The table below lists effective hole mass, band gap and lattice parameter a for 9 crystals of space group I4/mcm that contain oxygen, all calculated with r2SCAN in VASP 6.6.1.

| crystal | hole mass (mₑ) | band gap (eV) | a (Å) |
|---|---|---|---|
| GaBiO3 | 1.5 | 1.76 | 5.43 |
| CaTiO3 | 2.0 | 2.74 | 5.37 |
| AlGaO3 | 1.5 | 1.06 | 5.26 |
| Tl3SeO4F | 0.9 | 3.33 | 7.55 |
| SrPbO3 | 0.6 | 0.38 | 5.86 |
| ScBiO3 | 0.9 | 1.27 | 5.67 |
| GaInO3 | 1.0 | 0.99 | 5.43 |
| LaAlO3 | 1.4 | 4.06 | 5.35 |
| AlBiO3 | 1.6 | 2.04 | 5.30 |

Of the crystals listed, Tl3SeO4F has the largest lattice parameter a, 7.55 Å, and AlGaO3 the smallest, 5.26 Å. Crystals with a larger lattice parameter a tend to have a smaller effective hole mass. Against the trend, CaTiO3 combines a larger lattice parameter a than AlGaO3 (5.37 Å versus 5.26 Å) with a larger effective hole mass (2.0 mₑ versus 1.5 mₑ). CaTiO3 and GaInO3 have nearly the same lattice parameter a, 5.37 Å and 5.43 Å, but clearly different effective hole masses, 2.0 mₑ and 1.0 mₑ.